### Crystals that contain copper: elastic constant C12, Young's modulus and elastic constant C11

All values in the table were calculated with SevenNet-l3i5 using SevenNet 0.13.0. They cover the elastic constant C12, Young's modulus and elastic constant C11 of 17 crystals that contain copper.

\begin{tabular}{lrrr}
\hline
crystal & C12 (GPa) & Young's modulus (GPa) & C11 (GPa) \\
\hline
Cu2BrCl (P3m1) & 42 & 27.85 & 59.54 \\
Mg2Cu2SeS3 (P3m1) & 50 & 43.01 & 82.95 \\
MnZn2Cu (P4/mmm) & 55 & 88.14 & 161.59 \\
CaCuH3 (cubic perovskite) & 58 & 46.58 & 66.50 \\
Al4CuAg (P4/mmm) & 59 & 72.53 & 137.52 \\
YInCu2 (Heusler) & 69 & 71.40 & 115.21 \\
Al8NiCuW2 (P4/mmm) & 109 & 130.21 & 146.39 \\
Co6Cu (R-3m) & 112 & 187.89 & 290.89 \\
Cu6AuSn (P4/mmm) & 113 & 83.75 & 165.39 \\
Ni5CuSn6 (P-3m1) & 119 & 62.34 & 133.40 \\
Zr2CuPt (P4/mmm) & 120 & 76.14 & 152.33 \\
GaCu2IN2 (I-4m2) & 126 & 73.27 & 158.26 \\
CuPd2Ge (Heusler) & 145 & 43.03 & 145.79 \\
CoNi2Cu2 (R3m) & 165 & 174.10 & 322.62 \\
AlCoNiCu (I-4m2) & 183 & 171.99 & 241.32 \\
NbCuO3 (R-3c) & 188 & 138.84 & 299.81 \\
ZnCuO2 (P4/mmm) & 222 & 144.49 & 343.42 \\
\hline
\end{tabular}

Crystals with a higher elastic constant C11 tend to have a higher Young's modulus as well. The trend does not hold for CuPd2Ge compared with YInCu2. With an elastic constant C11 of 145.79 GPa against 115.21 GPa, CuPd2Ge still has the lower Young's modulus, 43.03 GPa against 71.40 GPa. A similar elastic constant C11 does not imply a similar Young's modulus: Al8NiCuW2 has 146.39 GPa and 130.21 GPa, CuPd2Ge has 145.79 GPa and 43.03 GPa. Averaged over the 3 crystals that contain cobalt, the Young's modulus is 177.99 GPa, against 78.68 GPa for the rest. The highest Young's modulus belongs to Co6Cu and the lowest Young's modulus to Cu2BrCl.